## Point defects in crystals that contain scandium: maximum atomic spin moment and maximum gap near the Fermi level

The table below lists maximum atomic spin moment and maximum gap near the Fermi level for 9 point defects in crystals that contain scandium. These are calculated values, obtained with PBE using VASP 6.6.1.

```
crystal    crystal structure                                      defect  max. spin moment of an atom (μB)  max. gap near the Fermi level (eV)
Sc2Si2O7                C2/m                  Ti-doped, cell of 33 atoms                             0.845                                 3.4
Sc2ZnO4                  R3m  Sc vacancy (5-fold site), cell of 27 atoms                             0.340                                 3.1
ScAlN2                    Cm                                    8.33% Sr                             0.367                                 2.8
ScAlGa2O6                 R3                  Hg-doped, cell of 40 atoms                             0.123                                 2.5
Sc2SeC                   R3m  Sc vacancy (7-fold site), cell of 27 atoms                             0.697                                 0.4
ScAlMgO4                 R3m                  Cd-doped, cell of 28 atoms                             0.202                                 3.4
ScGaCu2O4              P-3m1                Sc vacancy, cell of 31 atoms                             0.214                                 0.5
Sc2P3H3O9             P6_3/m                Sc vacancy, cell of 33 atoms                             0.429                                 4.2
LuScTa2O8                 C2  Ta vacancy (site 1 of 2), cell of 23 atoms                             0.894                                 3.1
```

Of all the entries, the Sc vacancy in Sc2P3H3O9 comes out with the largest maximum gap near the Fermi level (4.2 eV) and the Sc vacancy in Sc2SeC with the smallest (0.4 eV). Comparing the maximum atomic spin moment with the maximum gap near the Fermi level across the table, no obvious trend shows up.